Computed density of states near the Fermi level, maximum atomic spin moment and degree of spin polarisation near the Fermi level for crystals that contain zirconium

What the table holds is the density of states near the Fermi level, maximum atomic spin moment and degree of spin polarisation near the Fermi level of 6 crystals that contain zirconium, and every value comes from an AM05 calculation run in VASP. One thing to keep in mind is that the structures were relaxed beforehand with a different method, PBE.

\begin{tabular}{lrrr}
\hline
crystal & DOS within 0.2 eV of the Fermi level (states/eV per atom) & max. spin moment of an atom (μB) & degree of spin polarisation (\%) \\
\hline
ZrMn2 (cubic Laves) & 1.14 & 0.9 & 41 \\
ZrTi3CrN5 (I4mm) & 0.39 & 2.4 & 10 \\
ZrTi3VN5 (I4mm) & 0.53 & 0.4 & 8 \\
ZrHfCrN3 (I4mm) & 0.34 & 2.7 & 4 \\
ZrNbCrN3 (I4mm) & 0.38 & 2.5 & 2 \\
ZrTiCrN3 (I4mm) & 0.40 & 2.5 & 2 \\
\hline
\end{tabular}

On the whole, density of states near the Fermi level and maximum atomic spin moment pull in opposite directions, in the sense that crystals whose density of states near the Fermi level is higher mostly have a smaller maximum atomic spin moment. Take ZrMn2 and ZrTi3VN5, though. The density of states near the Fermi level of ZrMn2 is higher, 1.14 states/eV per atom to 0.53 states/eV per atom, but its maximum atomic spin moment, at 0.9 μB, is larger than the 0.4 μB of ZrTi3VN5. If we look down the maximum atomic spin moment column, ZrHfCrN3 has the largest maximum atomic spin moment, 2.7 μB, while ZrTi3VN5 has the smallest maximum atomic spin moment, 0.4 μB.